For 6 crystals of the CdI2 type, the minimum direct gaps were calculated in GPAW 26.7.0 at the PBEsol+D3(BJ) level and are listed in the table. All calculations start from structures relaxed with r2SCAN+D3(BJ). Unlike the other columns, the mean atomic mass needs no calculation and follows from the formula.

| crystal | mean atomic mass (u) | minimum direct gap (eV) |
|---|---|---|
| SnS2 | 61 | 1.830 |
| SiO2 | 20 | 6.483 |
| SiSe2 | 62 | 1.181 |
| SnO2 | 50 | 2.009 |
| SiS2 | 31 | 2.008 |
| SnSe2 | 92 | 1.031 |

At the two ends of the minimum direct gap range are SiO2, with 6.483 eV, and SnSe2, with 1.031 eV. Crystals with a higher mean atomic mass mostly have a smaller minimum direct gap. SnO2 goes against this tendency. Its mean atomic mass is higher than that of SiS2 (50 u against 31 u), yet its minimum direct gap is larger (2.009 eV against 2.008 eV). The series SnO2 2.009 eV, SnS2 1.830 eV, SnSe2 1.031 eV shows the minimum direct gap decreasing with each heavier element of the group.